Formation energy and band gap on the k-point mesh computed for crystals that contain chromium

The table lists formation energy and band gap on the k-point mesh for 11 crystals that contain chromium, calculated with PBE+U in VASP. A gap below 0.1 eV counts as zero. Unlike the other columns, mean atomic mass follows directly from the formula.

```
crystal	structure	formation energy (eV/atom)	mean atomic mass (u)	gap on the k-point mesh (eV)
LiCrGe3O8	Pc	-2.09	31.14	2.1
Cr3Cu2O7	P2_1/m	-1.65	32.92	0.0
Li2NbCr3O8	Cc	-2.58	27.91	2.3
Nb2Cr2PbO9	Cmc2_1	-2.48	45.79	1.3
Cr3AlFe2O8	C2	-2.36	30.19	2.8
RbV2CrO7	P2/c	-2.37	31.94	2.2
Ti7Cr2Ag2O19	C2/m	-2.84	31.96	0.0
Mg3Mn3CrO8	C2/m	-2.44	27.85	0.0
CrCuP2O7	C2	-2.31	26.32	0.0
YMn3Cr4O12	Im-3	-2.43	32.68	1.6
BaCr2Si2O8	P-3m1	-2.76	32.73	2.1
```

In this set, mean atomic mass shows no clear dependence on band gap on the k-point mesh.